Calculated minimum direct gaps for crystals that contain caesium

I ran r2SCAN calculations in VASP 6.6.1 for 15 crystals that contain caesium, and the table collects the resulting minimum direct gaps. The structures themselves come from an earlier relaxation with PBE. Unlike the other values, the mean atomic mass comes straight from the chemical formula.

\begin{tabular}{lrrr}
\hline
crystal & structure & mean atomic mass (u) & minimum direct gap (eV) \\
\hline
CsRbF2 & R-3m & 64.09 & 6.189 \\
CsClO3 & Pmn2\_1 & 43.27 & 5.789 \\
CsSrBr3 & P1 & 92.05 & 5.072 \\
CsRb3ICl3 & Pm-3m & 77.82 & 4.941 \\
CsNbO3 & Amm2 & 54.76 & 4.614 \\
Cs2Ba2I3Cl3 & Pmmm & 102.75 & 4.364 \\
CsSnPbCl5 & Fmmm & 79.51 & 3.545 \\
Cs2SnCl6 & Fm-3m & 66.36 & 3.097 \\
CsPbCl3 & cubic perovskite & 89.29 & 2.613 \\
Cs2Pb2I3Cl3 & Pmmm & 116.73 & 1.668 \\
Cs2InSbBrCl5 & I4mm & 75.96 & 1.079 \\
Cs2SnI3Br3 & Fmm2 & 111.66 & 0.831 \\
Cs2Au2IBr5 & Fmm2 & 118.62 & 0.748 \\
Cs2InAgBr6 & Fm-3m & 96.79 & 0.719 \\
Cs2SnI6 & Fm-3m & 127.33 & 0.482 \\
\hline
\end{tabular}

- The largest minimum direct gap in the table belongs to CsRbF2, at 6.189 eV, and the smallest to Cs2SnI6, at 0.482 eV.
- As a rule of thumb, the mean atomic mass and the minimum direct gap pull in opposite directions here: where the mean atomic mass is higher, the minimum direct gap tends to be smaller.
- The rule does not hold for CsSrBr3 compared with Cs2SnCl6. Its mean atomic mass is higher (92.05 u versus 66.36 u), but its minimum direct gap is larger (5.072 eV versus 3.097 eV).
- Averaging the minimum direct gap gives 1.690 eV for the 5 crystals that contain bromine and 3.730 eV for all the others.